Computed shear modulus, density and elastic constant C11 of crystals that contain sulfur

Using the unnamed code at the rVV10 level, we obtain the shear modulus, density and elastic constant C11 of 18 crystals that contain sulfur, listed in the table.

| crystal | structure | shear modulus (GPa) | density (g/cm³) | C11 (GPa) |
|---|---|---|---|---|
| CS2 | Pa-3 | 3 | 1.647 | 11.92 |
| SiS2 | P4_2/nmc | 21 | 2.403 | 172.46 |
| ScSiS3 | P-31m | 19 | 2.594 | 117.59 |
| GeS2 | P4_2/nmc | 17 | 3.329 | 134.84 |
| CrCu2S4 | P-42m | 16 | 3.562 | 106.41 |
| GeS | R3m | 24 | 3.976 | 97.75 |
| NiS2 | P6_3mc | 23 | 4.048 | 165.65 |
| Nb3SnS8 | P-3m1 | 27 | 4.180 | 127.47 |
| Sc2Ge2Se3S2 | P-3m1 | 24 | 4.293 | 99.30 |
| MoS2 | P6_3/mmc | 36 | 4.781 | 206.15 |
| GeSnSe2S2 | P3m1 | 16 | 4.838 | 98.33 |
| MoSnSeS3 | P3m1 | 24 | 4.904 | 125.72 |
| In4TeSeS2 | P3m1 | 14 | 4.982 | 60.22 |
| WMo3S8 | P-6m2 | 37 | 5.431 | 211.35 |
| InBiS3 | R3m | 13 | 5.592 | 78.02 |
| Ta3NbS8 | P-3m1 | 30 | 6.176 | 152.74 |
| HgGeS | P3m1 | 6 | 6.385 | 50.24 |
| ThS | rock salt | 33 | 9.121 | 280.93 |

Sorting by shear modulus, we find that the elastic constant C11 mostly rises along with it. A comparison of GeS and GeS2 runs against this tendency. GeS has the higher shear modulus of the two (24 GPa against 17 GPa), while its elastic constant C11 (97.75 GPa) is lower than that of GeS2 (134.84 GPa). Nb3SnS8 and SiS2 contradict the tendency too. The shear modulus is 27 GPa for Nb3SnS8 and 21 GPa for SiS2, so Nb3SnS8 has the higher shear modulus, yet the elastic constant C11 of Nb3SnS8, at 127.47 GPa, is lower than the value of 172.46 GPa for SiS2. Grouping the 3 crystals that contain molybdenum gives a mean elastic constant C11 of 181.07 GPa. Outside this group the mean is 116.92 GPa.